# Calculated density, mean nearest-neighbour distance and formation energy of crystals that contain hafnium

Below are 18 crystals that contain hafnium with their density, mean nearest-neighbour distance and formation energy. The values come from calculations with PBE, run in VASP 6.6.1. Note on the mean atomic mass: it is taken from the formula. It was not calculated.

```
crystal      structure  density (g/cm³)  mean atomic mass (u)  mean nearest-neighbour distance (Å)  formation energy (eV/atom)
Hf2Ag             Cmmm           12.579                154.95                                 3.02                      0.1126
Hf2Ti3W3Si8       Pmm2            8.449                 79.80                                 2.61                     -0.2892
ZrHf2TaSi8        C222            7.449                 71.15                                 2.61                     -0.5135
Hf3WSi2             C2           12.264                129.25                                 2.65                     -0.5690
Hf2Ta5C7        I4/mmm           13.817                 96.13                                 2.24                     -0.7593
Hf4W2C3N3           Pm           13.957                 96.64                                 2.21                     -0.9405
Hf3CrC2N2         P4mm           11.423                 79.94                                 2.17                     -1.0635
Hf2NbC2N          I4mm           11.408                 81.32                                 2.26                     -1.1529
Zr2HfCN2          Imm2            9.028                 66.83                                 2.29                     -1.5413
Zr2HfTi3N6        P3m1            7.528                 49.05                                 2.19                     -1.7100
HfZnIn2O6        P-6m2            7.143                 56.95                                 2.07                     -1.9090
Zr3HfS4O4         Cmmm            5.149                 53.70                                 2.26                     -2.3497
HfTiGe2O8         C222            5.763                 41.63                                 1.94                     -2.4054
HfTiPb2O6         I4/m            9.199                 73.68                                 2.14                     -2.4358
Sr2HfPbO6         P4/m            7.479                 65.69                                 2.20                     -2.5314
HfV3O8            Immm            5.964                 38.28                                 1.95                     -2.6066
HfTiTa2O8         Cmmm            8.295                 59.69                                 2.03                     -2.9515
Hf3SiO8            R-3            9.132                 57.63                                 1.91                     -3.1277
```

The largest value of the density is 13.957 g/cm³, for Hf4W2C3N3. The smallest is 5.149 g/cm³, for Zr3HfS4O4. The mean atomic mass and the density tend to rise together. A higher mean atomic mass mostly goes with a higher density. ZrHf2TaSi8 is an exception. Its mean atomic mass is higher than that of Hf3SiO8 (71.15 u against 57.63 u). But its density is lower: 7.449 g/cm³ against 9.132 g/cm³. The atoms of ZrHf2TaSi8 are heavier than those of Hf3SiO8. They also take more room, with 15.9 Å³ per atom against 10.5 Å³. That makes ZrHf2TaSi8 the less dense of the two. Hf2Ag and Hf4W2C3N3 are another exception. Hf2Ag has the higher mean atomic mass (154.95 u against 96.64 u), but its density is lower: 12.579 g/cm³ against 13.957 g/cm³. Hf2Ag has heavier atoms, yet it is less dense than Hf4W2C3N3. The reason is that its atoms take up more room. The volume per atom is 20.5 Å³ for Hf2Ag and 11.5 Å³ for Hf4W2C3N3. The mean density is 11.927 g/cm³ for the crystals that contain carbon. There are 5 of them. The mean for all other crystals is 8.184 g/cm³.